# Calculated Young's modulus, elastic constant C13 and minimum direct gap of crystals of four elements

Using PBEsol in VASP, Young's modulus, elastic constant C13 and minimum direct gap were calculated for 6 crystals of four elements, and the table gives the results.

| crystal | Young's modulus (GPa) | C13 (GPa) | minimum direct gap (eV) |
|---|---|---|---|
| Cs2HgSnTe4 (I-42m) | 19.0 | 8 | 1.056 |
| CaCu2SnSe4 (I-42m) | 26.7 | 49 | 0.312 |
| LiGeBSe4 (I-4) | 44.5 | 32 | 2.133 |
| NaTiCuN2 (P-4m2) | 105.2 | 24 | 1.397 |
| Mg2ZnCdO4 (P4/mmm) | 209.6 | 114 | 2.205 |
| SrHfAl2O6 (P4/mmm) | 344.8 | 110 | 2.731 |

Crystals with a higher Young's modulus mostly have a larger minimum direct gap as well, though not without exceptions. CaCu2SnSe4 runs against this: its Young's modulus is higher than that of Cs2HgSnTe4 (26.7 GPa against 19.0 GPa), yet its minimum direct gap, 0.312 eV, is smaller than the 1.056 eV of Cs2HgSnTe4. Looking at the minimum direct gap alone, the range runs from 0.312 eV for CaCu2SnSe4 to 2.731 eV for SrHfAl2O6.